This table gives calculated values of the minimum optical phonon frequency, density and Young's modulus for 12 crystals of three elements, with every calculation done in the unnamed plane-wave code at the r2SCAN level.

```
crystal,structure,min. optical phonon at Γ (cm⁻¹),density (g/cm³),Young's modulus (GPa)
NaZnGe,P4/nmm,90,4.4,52.45
FeRuS4,P2/m,184,5.4,294.24
ThRb2F6,P-62m,53,5.5,53.60
NaBiO3,R3c,151,7.1,159.38
Al2CoRu,Heusler,236,7.2,319.36
CdPb5S6,C2/m,37,7.2,71.03
TiAl2Pt,P3m1,93,7.9,152.27
HfTiC2,I4_1/amd,172,9.1,446.54
Ti2VPt,Heusler,183,9.3,186.98
TaMo2N3,P-62m,164,11.1,478.94
VWN2,P-6m2,212,11.6,590.19
InAuPd2,P-3m1,66,12.6,69.71
```

- Crystals with a higher minimum optical phonon frequency tend to have a higher Young's modulus as well, although this is a general tendency and not a strict rule.
- When NaZnGe and CdPb5S6 are compared, the tendency is reversed: NaZnGe has the higher minimum optical phonon frequency, 90 cm⁻¹ against 37 cm⁻¹, yet its Young's modulus is lower, 52.45 GPa against 71.03 GPa.
- Of all the crystals in the table, VWN2 has the highest Young's modulus at 590.19 GPa, while NaZnGe has the lowest Young's modulus at 52.45 GPa.